Calculated ionisation energy, electron affinity and minimum direct gap of films with (100) faces

Calculations with PBE, performed in CP2K, provide the ionisation energy, electron affinity and minimum direct gap of 7 films with (100) faces, which are shown in the table. The atomic positions and cell shapes were optimized in advance with another method, PBEsol.

\begin{tabular}{lrrrrr}
\hline
crystal & crystal structure & film & ionisation energy (eV) & electron affinity (eV) & minimum direct gap (eV) \\
\hline
WO3(100) & P4/ncc & 7.9 Å & 8.615 & 6.9 & 1.7 \\
TiO2(100) & P4\_2/mnm & 9.2 Å & 7.663 & 5.2 & 2.4 \\
SiO2(100) & rutile & 10.5 Å & 8.969 & 4.3 & 4.7 \\
Sc2GeTe2Se2(100) & Imm2 & 8.4 Å & 4.602 & 4.1 & 0.6 \\
Ga5SbAs2P2(100) & I-4m2 & 8.0 Å & 4.624 & 4.0 & 0.7 \\
Si3Ge(100) & C2/m & 12.7 Å, H-capped & 4.699 & 3.7 & 1.1 \\
BaLiTeF(100) & P4/nmm & 6.7 Å & 3.813 & 2.2 & 1.6 \\
\hline
\end{tabular}

As a rule, though not without exceptions, the crystals whose minimum direct gap is larger are also those whose ionisation energy is higher. The comparison of BaLiTeF(100) with Ga5SbAs2P2(100) runs against this pattern. Although BaLiTeF(100) has a larger minimum direct gap (1.6 eV versus 0.7 eV), its ionisation energy of 3.813 eV is lower than that of Ga5SbAs2P2(100) (4.624 eV). Averaged over the 3 crystals that contain oxygen, the minimum direct gap is 2.9 eV. For the remaining crystals the mean is 1.0 eV.